# Sheets that contain platinum: ionisation energy, electron affinity and minimum direct gap

Calculations with LDA, performed in GPAW 26.7.0, provide the ionisation energy, electron affinity and minimum direct gap of the 7 sheets that contain platinum gathered in the following table. All calculations start from crystal structures that were first relaxed with rev-vdW-DF2.

```
crystal            form  ionisation energy (eV)  electron affinity (eV)  minimum direct gap (eV)
PtS2       single layer                   6.564                    4.86                    1.820
PtSnS4     single layer                   6.258                    5.17                    1.617
PtSeS          2 layers                   5.504                    5.02                    0.982
PtSnSe2S2      2 layers                   5.652                    5.04                    0.904
PtSn3Se8   single layer                   5.989                    5.16                    0.868
PtSe2          2 layers                   5.161                    4.90                    0.821
PtSnP2Se6      2 layers                   5.596                    4.84                    0.787
```

A larger minimum direct gap generally goes along with a higher ionisation energy in this set. An example of an exception is provided by PtSeS and PtSn3Se8. The minimum direct gap is larger for PtSeS (0.982 eV) than for PtSn3Se8 (0.868 eV), but the ionisation energy is lower for PtSeS, at 5.504 eV against 5.989 eV. The highest ionisation energy in the table belongs to PtS2 (6.564 eV), and the lowest to PtSe2 (5.161 eV).